Listed here are 9 crystals of three elements together with their formation energies, which were computed with PBE using VASP. The mean atomic mass needs no calculation of the crystal and is obtained from the formula alone.

\begin{tabular}{lrrr}
\hline
crystal & structure & mean atomic mass (u) & formation energy (eV/atom) \\
\hline
Co2PbBi3 & Pnnm & 159 & 0.264 \\
HoNi4Si2 & Pnnm & 65 & -0.623 \\
Ga2Ni2Sn & P-4c2 & 75 & -0.158 \\
Sr2VSi3 & Fddd & 52 & -0.175 \\
ReMoO6 & Cmmm & 47 & -1.736 \\
Ag6BiSb & P-6m2 & 122 & 0.133 \\
Zn4SbAs & P4mm & 76 & 0.125 \\
Al6NiCu3 & P3m1 & 41 & -0.291 \\
Sm4InFe & F-43m & 129 & -0.162 \\
\hline
\end{tabular}

At one end of the range stands Co2PbBi3, whose formation energy of 0.264 eV/atom is the highest in the table, and at the other end ReMoO6, with -1.736 eV/atom. There is a general tendency for the mean atomic mass to be higher in crystals whose formation energy is higher. Zn4SbAs and Sm4InFe go against this: Zn4SbAs has the higher formation energy of the two (0.125 eV/atom against -0.162 eV/atom), yet its mean atomic mass is lower (76 u against 129 u).